How crystals of space group F-43m differ in elastic constant C11 and bulk modulus

For 11 crystals of space group F-43m, the elastic constant C11 and bulk modulus shown below come from calculations with PET-OMat-S, run in UPET. No calculation was needed for the mean atomic mass, which the formula determines.

```
crystal    mean atomic mass (u)  C11 (GPa)  bulk modulus (GPa)
LaSmCrGa6                    84      148.8                  69
Mn2CoSi                      49      314.6                 211
ScHfFe4                      74      188.5                 111
ScHfGaAu                    123      112.6                 106
Hf5SnN8                      80      276.6                 198
ErNi4Re                      98      231.3                 161
Ni4GeS8                      43       90.8                  59
ZnBe4Pd                      35      283.4                 142
GaFe4S8                      42       92.5                  58
BaLiTiH6                     22       45.6                  31
CsRbSnI6                    122       12.8                  10
```

Where the elastic constant C11 is higher, the bulk modulus is mostly higher too. LaSmCrGa6 and ScHfGaAu go against this tendency. LaSmCrGa6 has the higher elastic constant C11 (148.8 GPa against 112.6 GPa), yet its bulk modulus is lower than that of ScHfGaAu: 69 GPa compared with 106 GPa. Mn2CoSi tops the list for bulk modulus with 211 GPa, while CsRbSnI6 comes last with 10 GPa.